Table of lattice parameter a and shear modulus for crystals with the rock-salt structure

We calculate the lattice parameter a and shear modulus of 11 crystals with the rock-salt structure with optB88-vdW, using CP2K 2026.2, and collect the results below.

| crystal | a (Å) | shear modulus (GPa) |
|---|---|---|
| LaS | 5.898 | 36.64 |
| CaS | 5.700 | 42.94 |
| GeS | 5.510 | 47.09 |
| LuS | 5.361 | 47.86 |
| MgS | 5.242 | 60.46 |
| SnO | 5.178 | 29.27 |
| InN | 4.736 | 95.59 |
| ZrN | 4.613 | 145.63 |
| NbN | 4.444 | 126.86 |
| TaN | 4.403 | 114.34 |
| TiC | 4.338 | 181.39 |

At 181.39 GPa, the shear modulus of TiC is the highest in the set. SnO has the lowest, 29.27 GPa. Crystals with a larger lattice parameter a mostly have a lower shear modulus. Compare GeS and SnO. The lattice parameter a of GeS is larger, 5.510 Å against 5.178 Å, yet its shear modulus of 47.09 GPa is higher than the 29.27 GPa of SnO. ZrN also breaks the pattern. It has the larger lattice parameter a (4.613 Å against 4.403 Å for TaN), yet its shear modulus is higher (145.63 GPa against 114.34 GPa). For the 5 crystals that contain sulfur, the shear modulus averages 47.00 GPa. The rest average 115.51 GPa.